**Effective electron mass, effective hole mass and mean nearest-neighbour distance in a set of crystals that contain aluminium**

Here I report calculated effective electron mass, effective hole mass and mean nearest-neighbour distance for 14 crystals that contain aluminium. All values come from PBEsol calculations carried out in GPAW 26.7.0. Some of these crystals exist only on paper, and calculations like mine do not show whether all of them can be made.

<table>
<tr><th>crystal</th><th>structure</th><th>electron mass (mₑ)</th><th>hole mass (mₑ)</th><th>mean nearest-neighbour distance (Å)</th></tr>
<tr><td>Al3Ga5Te2Se2S4</td><td>P1</td><td>0.657</td><td>0.785</td><td>2.368</td></tr>
<tr><td>AlInB2O6</td><td>R-3</td><td>0.611</td><td>2.605</td><td>1.515</td></tr>
<tr><td>AlGaInP3</td><td>P3m1</td><td>0.116</td><td>0.244</td><td>2.393</td></tr>
<tr><td>AlIn2As2P</td><td>P3m1</td><td>0.043</td><td>0.106</td><td>2.505</td></tr>
<tr><td>Al2Ag2Se3S</td><td>C2</td><td>0.148</td><td>0.415</td><td>2.375</td></tr>
<tr><td>Na2AlBSe4</td><td>I-4</td><td>0.218</td><td>0.471</td><td>2.321</td></tr>
<tr><td>AlIn2AsP2</td><td>I-4m2</td><td>0.080</td><td>0.160</td><td>2.482</td></tr>
<tr><td>AlIn3O6</td><td>R3</td><td>0.206</td><td>3.032</td><td>1.999</td></tr>
<tr><td>Al5GaN6</td><td>R3</td><td>0.282</td><td>0.635</td><td>1.901</td></tr>
<tr><td>Al3InAs3P</td><td>Pm</td><td>0.280</td><td>0.230</td><td>2.444</td></tr>
<tr><td>MgHfAl2O6</td><td>R32</td><td>0.485</td><td>0.801</td><td>1.911</td></tr>
<tr><td>AlInO3</td><td>P6_3/mmc</td><td>0.266</td><td>1.427</td><td>1.943</td></tr>
<tr><td>AlInAs2</td><td>P-4m2</td><td>0.054</td><td>0.113</td><td>2.511</td></tr>
<tr><td>Al3In3Sb2As2P2</td><td>Cm</td><td>0.098</td><td>0.179</td><td>2.495</td></tr>
</table>

I find the largest mean nearest-neighbour distance for AlInAs2 and the smallest for AlInB2O6, at 2.511 Å and 1.515 Å respectively. Crystals with a larger mean nearest-neighbour distance tend to have a smaller effective hole mass. An exception is found for AlIn3O6 and Al5GaN6: the mean nearest-neighbour distance of AlIn3O6 is larger (1.999 Å against 1.901 Å), yet its effective hole mass is larger (3.032 mₑ against 0.635 mₑ).